# A table of densities of states near the Fermi level for crystals that contain zirconium

We report the densities of states near the Fermi level of 11 crystals that contain zirconium, calculated at the LDA level with VASP. Geometry relaxation had been carried out with PBEsol before these calculations. Mean atomic masses follow directly from the chemical formulae and were not computed.

```
crystal	mean atomic mass (u)	DOS within 0.2 eV of the Fermi level (states/eV per atom)
BaSrZrNbO6 (Pmmm)	50.5	0.24
Sr2ZrNbO6 (Pmm2)	45.5	0.21
Zr2Ni (I4/mcm)	80.4	1.03
ZrNb2IrSi4 (Pm)	72.7	0.44
Zr4HfN5 (Immm)	61.3	0.30
ZrHf2IrSi4 (Pm)	94.1	0.38
Zr3MoN4 (Cmmm)	53.2	0.32
Zr2Al (I4/mcm)	69.8	1.10
Zr3CN (R-3)	59.9	0.73
ZrNb3N4 (R-3m)	53.2	0.45
LiZrSiAs (P4/nmm)	50.3	0.20
```

In general, mean atomic mass and density of states near the Fermi level rise together in this set. An exception is ZrHf2IrSi4, whose mean atomic mass of 94.1 u exceeds that of Zr2Al (69.8 u), yet whose density of states near the Fermi level (0.38 states/eV per atom) is lower than that of Zr2Al (1.10 states/eV per atom).